### Table of maximum zone-centre phonon frequency without LO shift, density and elastic constant C11 for crystals that contain cobalt

Here we look at 11 crystals that contain cobalt. Their maximum zone-centre phonon frequency without LO shift, density and elastic constant C11 were calculated in UPET with PET-OMat-S, and the table below shows the results.

\begin{tabular}{lrrrr}
\hline
crystal & structure & max. phonon at Γ, no LO shift (cm⁻¹) & density (g/cm³) & C11 (GPa) \\
\hline
Co3Ni3Pt2 & P4mm & 238.71 & 12.7 & 246.1 \\
TaAlCoNi & P4mm & 327.46 & 10.4 & 275.0 \\
In3Co3Ni2Pd4 & P3m1 & 211.83 & 9.9 & 198.3 \\
Co3NiRu & I4mm & 238.37 & 9.6 & 147.5 \\
CoCu & P4/nmm & 273.87 & 9.0 & 276.6 \\
Fe3CoNiPd & P4mm & 248.83 & 8.8 & 132.2 \\
GaInCo6N2 & P4/mmm & 651.06 & 8.6 & 320.0 \\
Nb3Co3SiGe2 & P-62m & 369.31 & 8.2 & 283.5 \\
CdCo2O3 & I-4m2 & 480.27 & 5.6 & 169.9 \\
Sr2CoWS6 & Fm-3m & 426.87 & 4.8 & 60.6 \\
MnCoC2O6 & R-3 & 1376.27 & 3.8 & 214.1 \\
\hline
\end{tabular}

The elastic constant C11 and the maximum zone-centre phonon frequency without LO shift do not appear to be related in any clear way for these crystals.